For this part of the work we calculated the band gaps of 8 crystals that contain aluminium, using PBEsol0 as implemented in VASP, and the results are collected in the table below. Structural relaxation had already been carried out with r2SCAN before these values were calculated. No calculation stands behind the mean atomic mass, which we obtained from the formula of each crystal.

| crystal | structure | mean atomic mass (u) | band gap (eV) |
|---|---|---|---|
| AlIn4Sb5 | R3m | 109.51 | 0.8 |
| La2AlBiO6 | P-6m2 | 60.98 | 3.9 |
| Al3Ga3SbAs3P2 | P31m | 58.22 | 2.5 |
| AlIn3N4 | P-43m | 53.43 | 2.2 |
| AlGaAsP | P3m1 | 50.65 | 2.6 |
| ScAl2Ga2InN6 | Cm | 36.44 | 3.9 |
| YScAl2O6 | P-3m1 | 28.38 | 6.3 |
| YScAl4N6 | Cm | 27.15 | 4.4 |

In most cases, the crystals whose band gap is larger are those whose mean atomic mass is lower. The comparison between La2AlBiO6 and AlIn3N4 runs the other way. Although the band gap of La2AlBiO6 is larger, at 3.9 eV against 2.2 eV, its mean atomic mass is higher, at 60.98 u against 53.43 u. Of all the entries, YScAl2O6 shows the largest band gap, namely 6.3 eV, and AlIn4Sb5 the smallest, namely 0.8 eV.